## Table of elastic constant C11, elastic constant C44 and Poisson's ratio: crystals with the Heusler structure

I computed the elastic constant C11, elastic constant C44 and Poisson's ratio for 8 crystals with the Heusler structure with MACE-MPA-0, using MACE, and collect the results in the following table.

\begin{tabular}{lrrr}
\hline
crystal & C11 (GPa) & C44 (GPa) & Poisson's ratio \\
\hline
NbWMo2 & 570.5 & 90.7 & 0.33 \\
VRuGe2 & 213.0 & 8.2 & 0.44 \\
HfRu2Sn & 338.6 & 121.8 & 0.29 \\
LiPd2Sn & 105.6 & 59.2 & 0.36 \\
MnInCo2 & 181.0 & 113.6 & 0.30 \\
TiZn2Ni & 135.6 & 101.2 & 0.35 \\
AlCu2Ag & 116.3 & 60.6 & 0.42 \\
LiTaRu2 & 300.1 & 71.0 & 0.29 \\
\hline
\end{tabular}

In most cases, the crystal with the higher elastic constant C44 has the lower Poisson's ratio. One counterexample is TiZn2Ni compared with LiTaRu2. Its elastic constant C44 is higher (101.2 GPa versus 71.0 GPa), while its Poisson's ratio is higher (0.35 versus 0.29).